### Crystals of three elements: density, mean nearest-neighbour distance and formation energy

For 8 crystals of three elements, I calculated the density, mean nearest-neighbour distance and formation energy with MACE-MPA-0, using MACE 0.3.16. The values are collected below.

```
crystal   structure  density (g/cm³)  mean nearest-neighbour distance (Å)  formation energy (eV/atom)
KCo2Hg9      P6/mmm             10.8                                2.860                      0.1481
TaAl10W        P312              5.7                                2.739                     -0.1761
Li6In5Cd       P3m1              5.1                                2.916                     -0.2807
YSc5N6        P-3m1              4.6                                2.285                     -1.8946
Y2Ge2O7        C2/c              4.5                                1.857                     -2.7673
KTaO3          Cmcm              4.3                                2.043                     -2.6442
TiCO4      I4_1/amd              4.0                                1.507                     -2.1036
K5AuSb2        R-3m              3.6                                3.246                     -0.4825
```

- As a rule, though not without exceptions, a higher formation energy goes together with a larger mean nearest-neighbour distance in this table.
- Compare KCo2Hg9 with K5AuSb2. The formation energy is 0.1481 eV/atom for KCo2Hg9 and -0.4825 eV/atom for K5AuSb2, so it is higher for KCo2Hg9, yet the mean nearest-neighbour distance of KCo2Hg9, 2.860 Å, is smaller than the 3.246 Å of K5AuSb2.
- Of the crystals listed, K5AuSb2 has the largest mean nearest-neighbour distance, at 3.246 Å, while TiCO4 has the smallest, at 1.507 Å.